Calculations with r2SCAN in the unnamed plane-wave code give the longitudinal speed of sound and shear modulus of 8 crystals of space group P2/m, collected in the table below.

| crystal | longitudinal speed of sound (km/s) | shear modulus (GPa) |
|---|---|---|
| Si3SnO8 | 9.94 | 174.06 |
| SiGeSn2O8 | 8.11 | 127.60 |
| FeRuS4 | 7.73 | 123.01 |
| SiSn3O8 | 7.63 | 110.90 |
| Al5Co | 7.53 | 70.77 |
| Mg3HgO4 | 6.09 | 66.99 |
| FeRuSe4 | 5.86 | 94.44 |
| NbWMo2 | 5.85 | 114.40 |

Looking at longitudinal speed of sound alone, Si3SnO8 leads with 9.94 km/s, and NbWMo2 trails with 5.85 km/s. Where the shear modulus is higher, the longitudinal speed of sound is mostly higher too. Not every pair fits. With a shear modulus of 114.40 GPa, NbWMo2 is ahead of Al5Co at 70.77 GPa, but its longitudinal speed of sound of 5.85 km/s is lower than the 7.53 km/s of Al5Co. The 3 crystals that contain silicon have a mean longitudinal speed of sound of 8.56 km/s, the others one of 6.61 km/s.